This table contains 13 point defects in crystals that contain germanium with their maximum atomic spin moment and gap between filled and empty levels, calculated with r2SCAN+D3(BJ) in the unnamed plane-wave code. Structure relaxation was carried out with r2SCAN prior to the calculations reported here.

| crystal | crystal structure | defect | max. spin moment of an atom (μB) | gap between filled and empty levels (eV) |
|---|---|---|---|---|
| MgSc2GeO6 | P2_1/c | P-doped, cell of 40 atoms | 0.328 | 1.422 |
| K2GeAs2 | Ibam | As vacancy, cell of 29 atoms | 0.127 | 0.512 |
| MgGeSnO5 | Amm2 | N-doped, cell of 48 atoms | 0.670 | 2.006 |
| SiGeO4 | C2 | Si vacancy, cell of 35 atoms | 0.669 | 1.301 |
| GeSnSeS3 | P1 | Br-doped, cell of 36 atoms | 0.158 | 0.627 |
| Si3GeO8 | C2 | Ga-doped, cell of 48 atoms | 0.164 | 0.000 |
| ZnCu2GeS4 | Pmn2_1 | Cl-doped, cell of 32 atoms | 0.195 | 0.372 |
| Li2GeO3 | Cmc2_1 | N-doped, cell of 36 atoms | 0.578 | 1.488 |
| Ge3N4 | P31c | C-doped, cell of 28 atoms | 0.469 | 1.189 |
| ThGeO4 | I4_1/amd | La-doped, cell of 36 atoms | 0.084 | 0.000 |
| Ge2SiN4 | Cc | N vacancy (site 2 of 4), cell of 27 atoms | 0.096 | 0.425 |
| Ge2SnO6 | C2/c | V-doped, cell of 36 atoms | 0.750 | 0.875 |
| GeS2 | Fdd2 | Bi-doped, cell of 36 atoms | 0.229 | 0.496 |

Among the crystals listed, maximum atomic spin moment is largest for V-doped Ge2SnO6 and smallest for La-doped ThGeO4, with 0.750 μB and 0.084 μB respectively. The data show a general tendency for gap between filled and empty levels to increase as maximum atomic spin moment increases. One exception: maximum atomic spin moment is 0.195 μB for Cl-doped ZnCu2GeS4 and 0.127 μB for the As vacancy in K2GeAs2, while gap between filled and empty levels is 0.372 eV for Cl-doped ZnCu2GeS4 and 0.512 eV for the As vacancy in K2GeAs2, so the gap between filled and empty levels of Cl-doped ZnCu2GeS4 is smaller despite its larger maximum atomic spin moment. Another case: V-doped Ge2SnO6 has a larger maximum atomic spin moment than P-doped MgSc2GeO6 (0.750 μB vs. 0.328 μB), while the gap between filled and empty levels of V-doped Ge2SnO6 (0.875 eV) is smaller than that of P-doped MgSc2GeO6 (1.422 eV). Crystals that contain oxygen (7 entries) have a mean maximum atomic spin moment of 0.463 μB, the others one of 0.212 μB.